### Survey of surface energy, density of states near the Fermi level and work function across films with (10-10) faces that contain tin

The table lists 6 films with (10-10) faces that contain tin with their surface energy, density of states near the Fermi level and work function. All values were calculated with PBEsol in SIESTA.

<table>
<tr><th>crystal</th><th>crystal structure</th><th>film</th><th>surface energy (J/m²)</th><th>DOS within 0.2 eV of the Fermi level (states/eV per atom)</th><th>work function (eV)</th></tr>
<tr><td>CoCuSn2(10-10)</td><td>P-3m1</td><td>13.8 Å</td><td>1.399</td><td>0.723</td><td>4.161</td></tr>
<tr><td>CoSn(10-10)</td><td>P6/mmm</td><td>16.6 Å</td><td>1.586</td><td>0.721</td><td>4.059</td></tr>
<tr><td>CoPdSn2(10-10)</td><td>P-3m1</td><td>13.6 Å</td><td>1.349</td><td>0.608</td><td>4.099</td></tr>
<tr><td>CuAu3Sn4(10-10)</td><td>P-3m1</td><td>7.4 Å</td><td>0.962</td><td>0.538</td><td>4.175</td></tr>
<tr><td>CuAuSn2(10-10)</td><td>P-3m1</td><td>14.7 Å</td><td>0.979</td><td>0.448</td><td>4.175</td></tr>
<tr><td>AuSn(10-10)</td><td>NiAs type</td><td>15.0 Å</td><td>0.847</td><td>0.431</td><td>4.121</td></tr>
</table>

- Of all entries, CoSn(10-10) has the highest surface energy (1.586 J/m²). At the other end stands AuSn(10-10), with 0.847 J/m².
- On the whole, the density of states near the Fermi level is higher where the surface energy is higher. This is a tendency, not a law.
- Not every pair follows this. CoSn(10-10) has a surface energy of 1.586 J/m², and CoCuSn2(10-10) one of 1.399 J/m². The density of states near the Fermi level of CoSn(10-10) is lower, however, at 0.721 states/eV per atom compared with 0.723 states/eV per atom.
- Consider the 3 crystals that contain gold. Their mean surface energy is 0.929 J/m². The remaining crystals average 1.445 J/m².